## Data on crystals that contain manganese: net spin moment per atom and density of states near the Fermi level

Calculated with AM05 in VASP, the net spin moment per atom and density of states near the Fermi level of 11 crystals that contain manganese are set out below. All crystal structures were relaxed beforehand with PBEsol. The mean atomic mass requires no calculation, being determined by the formula.

| crystal | mean atomic mass (u) | net moment per atom (μB) | DOS within 0.2 eV of the Fermi level (states/eV per atom) |
|---|---|---|---|
| Mn2S3 (R-3c) | 41.21 | 0.0 | 0.6 |
| Mn2Se3 (R-3c) | 69.36 | 0.0 | 0.6 |
| TaMn3Zn4 (Cmmm) | 75.91 | 1.0 | 0.7 |
| Mn2Te3 (R-3c) | 98.54 | 0.0 | 0.8 |
| Mn4TeSeS2 (P-6m2) | 61.31 | 1.9 | 0.8 |
| Mn2P (P-62m) | 46.95 | 1.1 | 0.9 |
| MnFe3Co2 (P-3m1) | 56.72 | 2.1 | 1.0 |
| Mn2PdPt (F-43m) | 102.84 | 2.0 | 1.1 |
| Mn2PtMo (F-43m) | 100.23 | 1.2 | 1.1 |
| MnFeNiPt (Cmmm) | 91.14 | 1.7 | 1.3 |
| MnFe2Co2 (Fmm2) | 56.90 | 1.9 | 1.4 |

On the whole, a larger net spin moment per atom goes with a higher density of states near the Fermi level. MnFe3Co2 is an exception: its net spin moment per atom is larger than that of MnFeNiPt (2.1 μB against 1.7 μB), yet its density of states near the Fermi level is lower (1.0 states/eV per atom against 1.3 states/eV per atom). Averaged over the 3 crystals that contain iron, the net spin moment per atom is 1.9 μB. For the others the mean is 0.9 μB.